Log entry, point defects in crystals that contain carbon: maximum gap near the Fermi level and maximum atomic spin moment

This table holds the maximum gap near the Fermi level and maximum atomic spin moment for 9 point defects in crystals that contain carbon. None of it is measured: the numbers were computed with PBE, using SIESTA. We did not relax the structures again here. They come from an earlier relaxation with PBEsol.

<table>
<tr><th>crystal</th><th>crystal structure</th><th>defect</th><th>max. gap near the Fermi level (eV)</th><th>max. spin moment of an atom (μB)</th></tr>
<tr><td>Ti2Si3C5</td><td>Cm</td><td>B-doped, cell of 30 atoms</td><td>0.509</td><td>0.3</td></tr>
<tr><td>TiSiC2</td><td>P3m1</td><td>V-doped, cell of 48 atoms</td><td>0.937</td><td>0.2</td></tr>
<tr><td>BaCSNCl</td><td>P2_1/m</td><td>25% As</td><td>1.315</td><td>0.5</td></tr>
<tr><td>C</td><td>Ia-3</td><td>Ga-doped, cell of 32 atoms</td><td>1.439</td><td>0.3</td></tr>
<tr><td>Si5CN8</td><td>I-4</td><td>Si vacancy (site 2 of 2), cell of 55 atoms</td><td>1.513</td><td>0.5</td></tr>
<tr><td>SrHfC3N6</td><td>R3</td><td>Sc-doped, cell of 44 atoms</td><td>3.134</td><td>0.2</td></tr>
<tr><td>NaAlH2CO5</td><td>Imma</td><td>N-doped, cell of 40 atoms</td><td>3.775</td><td>0.7</td></tr>
<tr><td>Na2CO3</td><td>C2/m</td><td>12.5% B</td><td>3.982</td><td>0.3</td></tr>
<tr><td>Si2CO6</td><td>C2</td><td>B-doped, cell of 54 atoms</td><td>6.188</td><td>0.2</td></tr>
</table>

Of all the entries, B-doped Si2CO6 has the largest maximum gap near the Fermi level, at 6.188 eV, and B-doped Ti2Si3C5 has the smallest, at 0.509 eV. In this table, the maximum gap near the Fermi level and the maximum atomic spin moment show no clear relation to each other. Split the table in two: the 3 crystals that contain oxygen average 4.648 eV in maximum gap near the Fermi level, and the rest average 1.474 eV.